### Computed density, formation energy and density of states near the Fermi level of selected crystals that contain molybdenum

The following table summarises density, formation energy and density of states near the Fermi level for 14 crystals that contain molybdenum. The values were computed in Quantum ESPRESSO 7.5 at the PBEsol level. Unlike the other values, the mean atomic mass was not calculated but taken from the formula.

| crystal | density (g/cm³) | formation energy (eV/atom) | mean atomic mass (u) | DOS within 0.2 eV of the Fermi level (states/eV per atom) |
|---|---|---|---|---|
| AgMo (Pmma) | 10.72 | 0.484 | 102 | 0.8 |
| W7Mo (P-4m2) | 18.08 | 0.090 | 173 | 0.4 |
| WMo (P4/nmm) | 15.01 | -0.008 | 140 | 0.5 |
| Nb3W2Mo2 (Fmm2) | 12.23 | -0.034 | 120 | 0.6 |
| V3Mo (Cmcm) | 7.67 | -0.072 | 62 | 1.3 |
| Nb3Mo5 (C2/m) | 9.84 | -0.083 | 95 | 0.5 |
| TiMo3 (P4/mmm) | 9.17 | -0.115 | 84 | 0.8 |
| TaWMo (Amm2) | 15.86 | -0.118 | 154 | 0.5 |
| TaMo (CsCl type) | 14.13 | -0.192 | 138 | 0.6 |
| NbMoSiC (P3m1) | 7.35 | -0.256 | 57 | 0.7 |
| HfMoSi (Ima2) | 10.45 | -0.589 | 101 | 0.6 |
| TaWMo2N4 (P3m1) | 12.67 | -0.724 | 77 | 0.3 |
| VMo2N3 (R32) | 8.40 | -0.862 | 47 | 0.5 |
| BaMoO3 (cubic perovskite) | 7.23 | -2.501 | 56 | 0.4 |

- The density and the mean atomic mass tend to rise together, with a higher density usually accompanied by a higher mean atomic mass.
- An exception is seen for TaWMo2N4 and HfMoSi: TaWMo2N4 has the higher density of the two (12.67 g/cm³ against 10.45 g/cm³), yet its mean atomic mass is lower (77 u against 101 u).
- The lower density of HfMoSi compared with TaWMo2N4 is explained by its larger volume per atom, 16.0 Å³ against 10.0 Å³. The higher mean atomic mass of HfMoSi is outweighed by this, as density is mean atomic mass over volume per atom.
- Values of the density range from 7.23 g/cm³ for BaMoO3 to 18.08 g/cm³ for W7Mo.
- Averaged over the 5 crystals that contain tungsten, the density is 14.77 g/cm³. For the remaining crystals the average is 9.44 g/cm³.